The table below lists the formation energy and mean nearest-neighbour distance of 14 crystals that contain magnesium, calculated with HSE06 in VASP 6.6.1.

| crystal | structure | formation energy (eV/atom) | mean nearest-neighbour distance (Å) |
|---|---|---|---|
| MgS | NiAs type | -1.541 | 2.5992 |
| MgHgSn2As4 | I-4 | -0.243 | 2.6225 |
| MgZnS2 | Pmc2_1 | -1.239 | 2.3743 |
| MgPb2S3 | Immm | -0.822 | 2.7437 |
| MgCdTe2 | Pmc2_1 | -0.808 | 2.8064 |
| SrMg2As2 | P-3m1 | -1.109 | 2.7782 |
| MgHgS2 | I-42d | -0.878 | 2.4782 |
| MgZnSe2 | I-42d | -1.134 | 2.4990 |
| MgCu2GeSe2S2 | C2 | -0.673 | 2.3198 |
| Mg2TiGeO6 | C2/m | -2.561 | 1.9372 |
| MgAlNO | Pmc2_1 | -2.076 | 1.8807 |
| MgAuSb | half-Heusler | -0.480 | 2.7996 |
| MgAlGaO4 | Imma | -2.701 | 1.9349 |
| Mg2ScCuS4 | I-42m | -1.430 | 2.4003 |

The formation energy ranges from -2.701 eV/atom for MgAlGaO4 to -0.243 eV/atom for MgHgSn2As4. There is a broad tendency for a larger mean nearest-neighbour distance to go with a higher formation energy. Compare MgS with MgCu2GeSe2S2: the former has the larger mean nearest-neighbour distance, at 2.5992 Å against 2.3198 Å, but its formation energy of -1.541 eV/atom is lower than the -0.673 eV/atom of MgCu2GeSe2S2. The comparison of MgCdTe2 with MgHgSn2As4 also runs counter to the trend. With 2.8064 Å, MgCdTe2 has the larger mean nearest-neighbour distance (the value for MgHgSn2As4 is 2.6225 Å), but its formation energy of -0.808 eV/atom is lower than the -0.243 eV/atom obtained for MgHgSn2As4. A near-identical mean nearest-neighbour distance, 2.5992 Å for MgS and 2.6225 Å for MgHgSn2As4, does not bring a similar formation energy. The values are -1.541 eV/atom and -0.243 eV/atom. Averaged over the 3 crystals that contain oxygen, the formation energy is -2.446 eV/atom. The remaining crystals average -0.942 eV/atom.